Summary of maximum shift of a host atom and gap between filled and empty levels for germanium interstitials in crystals that contain nitrogen

For 6 germanium interstitials in crystals that contain nitrogen, the maximum shift of a host atom and gap between filled and empty levels were calculated with PBEsol in VASP. The results are given in the following table.

```
crystal   crystal structure                             defect  max. shift of a host atom (Å)  gap between filled and empty levels (eV)
Si2GeN4              P2_1/m  Ge interstitial, cell of 29 atoms                           0.19                                      0.50
MgGeN2                  R3m  Ge interstitial, cell of 29 atoms                           1.61                                      1.10
Si3Ge3N8                 R3  Ge interstitial, cell of 29 atoms                           1.34                                      1.29
Ge3N4                P6_3/m  Ge interstitial, cell of 29 atoms                           0.06                                      0.00
Ge2SiN4                  Cc  Ge interstitial, cell of 29 atoms                           1.12                                      0.58
Ge3Sn3N8                 R3  Ge interstitial, cell of 29 atoms                           1.15                                      0.06
```

The gap between filled and empty levels ranges from 0.00 eV for the Ge interstitial in Ge3N4 to 1.29 eV for the Ge interstitial in Si3Ge3N8. In general, crystals with a larger gap between filled and empty levels also have a larger maximum shift of a host atom, although the relation is not strict. One exception is the Ge interstitial in Si2GeN4, compared with the Ge interstitial in Ge3Sn3N8. Although the gap between filled and empty levels of the Ge interstitial in Si2GeN4 is larger (0.50 eV against 0.06 eV), its maximum shift of a host atom (0.19 Å) is smaller than that of the Ge interstitial in Ge3Sn3N8 (1.15 Å).